For each of 9 films with (010) faces, we calculated the mean nearest-neighbour distance and surface energy with PET-MAD-S 1.6, using UPET 0.3.1.

| crystal | crystal structure | film | mean nearest-neighbour distance (Å) | surface energy (J/m²) |
|---|---|---|---|---|
| IrWO4(010) | Cmmm | 13.5 Å | 1.950 | 0.974 |
| GaIn4Sb5(010) | Cm | 7.0 Å | 2.754 | 0.499 |
| ScInN2(010) | Pmmn | 6.8 Å | 2.248 | 1.127 |
| AlIn2As3(010) | Imm2 | 6.3 Å | 2.537 | 0.666 |
| Si2GeN4(010) | P2_1/m | 7.4 Å | 1.700 | 2.742 |
| CaF2(010) | Pnma | 8.9 Å | 2.253 | 0.773 |
| SrPb(010) | Cmcm | 6.2 Å | 3.341 | 0.343 |
| Ga3AlAs4(010) | Cm | 4.0 Å | 2.401 | 0.559 |
| AlGaAsP(010) | Pmc2_1 | 20.4 Å | 2.383 | 0.657 |

Sorting the table by surface energy shows the mean nearest-neighbour distance mostly decreasing as the surface energy increases. ScInN2(010) goes against the trend when set beside IrWO4(010). Its surface energy is higher, 1.127 J/m² against 0.974 J/m², while its mean nearest-neighbour distance is larger, 2.248 Å against 1.950 Å. The largest mean nearest-neighbour distance in the table, 3.341 Å, is found for SrPb(010). At the other end, Si2GeN4(010) has the smallest mean nearest-neighbour distance, 1.700 Å.